## Table of band gap on the k-point mesh, volume per atom and formation energy for crystals that contain oxygen

The table below gives the band gap on the k-point mesh, volume per atom and formation energy of 9 crystals that contain oxygen, calculated with PBE+U in VASP. Zero stands for any gap under 0.1 eV.

```
crystal      structure  gap on the k-point mesh (eV)  volume per atom (Å³)  formation energy (eV/atom)
CrHgO2            Pnma                           0.0                  14.4                       −1.35
Cr6Cu2B4O17         Cm                           0.5                  12.6                       −2.30
LiV2O4            Imma                           0.1                  10.5                       −2.50
Mg4V6WO16        I-43m                           1.4                  15.4                       −2.47
Sr2CoAu2O6      I4/mmm                           0.0                  13.8                       −1.55
NaTi2V6O13          P1                           0.8                  11.6                       −2.70
LiAl3Co2O8         R3m                           1.0                   9.5                       −2.57
Mn2Ag4O5          Fddd                           0.0                  13.6                       −0.97
Sr7MnNi2O12         C2                           0.0                  14.3                       −2.45
```

As a rule, the crystals with a larger band gap on the k-point mesh have a lower formation energy, though the rule is not strict. A counterexample is Mg4V6WO16, which has a larger band gap on the k-point mesh than NaTi2V6O13 (1.4 eV against 0.8 eV) and still a formation energy that is higher (−2.47 eV/atom against −2.70 eV/atom).